Table of densities of states near the Fermi level for crystals that contain nitrogen

Quantum ESPRESSO was used with TPSS to calculate densities of states near the Fermi level. The calculations cover 8 crystals that contain nitrogen. The table below gives the results. Before these calculations, the structures had been relaxed with PBE. The mean atomic mass is not a calculated result. It follows directly from the chemical formula.

| crystal | structure | DOS within 0.2 eV of the Fermi level (states/eV per atom) | mean atomic mass (u) |
|---|---|---|---|
| WMoN2 | P3m1 | 0.7 | 76.95 |
| V2CN | P4/mmm | 0.7 | 31.98 |
| TcN | NiAs type | 0.7 | 55.50 |
| TcN | zinc blende | 0.6 | 55.50 |
| TiTaN | Cmmm | 0.5 | 80.94 |
| ZrTi3N4 | C2/m | 0.4 | 36.36 |
| Zr4CN3 | Cmmm | 0.3 | 52.37 |
| TaNbN2 | P3m1 | 0.2 | 75.47 |

WMoN2 and TaNbN2 stand close together in mean atomic mass, at 76.95 u and 75.47 u. In density of states near the Fermi level they are clearly apart, at 0.7 states/eV per atom and 0.2 states/eV per atom. Knowing the mean atomic mass of a crystal in this table says little about its density of states near the Fermi level.